The table below lists the Young's modulus and density of 16 crystals of space group Cm that contain nitrogen, which I calculated with PBEsol in VASP.

| crystal | Young's modulus (GPa) | density (g/cm³) |
|---|---|---|
| YAlGaInN4 | 135.3 | 5.40 |
| AlGa2B3N6 | 350.4 | 4.64 |
| YSc2AlN4 | 300.2 | 4.82 |
| YScIn2N4 | 262.9 | 6.87 |
| CuAg2Se3C3N3 | 24.1 | 3.65 |
| YAl2GaN4 | 152.7 | 4.49 |
| AlInB3N5 | 390.7 | 4.95 |
| B6PN5 | 676.6 | 3.39 |
| In4N3Cl3 | 33.5 | 4.90 |
| YSc4InN6 | 322.1 | 5.41 |
| Al4PN3 | 197.6 | 2.98 |
| CuAg2SeC3S2N3 | 25.2 | 3.35 |
| AlIn3N4 | 168.5 | 6.28 |
| Ga3AlN4 | 277.8 | 5.45 |
| Sc3GaN4 | 167.2 | 4.25 |
| B2PN | 463.1 | 3.22 |

There was no clear trend between the Young's modulus and the density in this set. Averaged over the 4 crystals that contain boron, the Young's modulus was 470.2 GPa. For the others the mean was 172.3 GPa.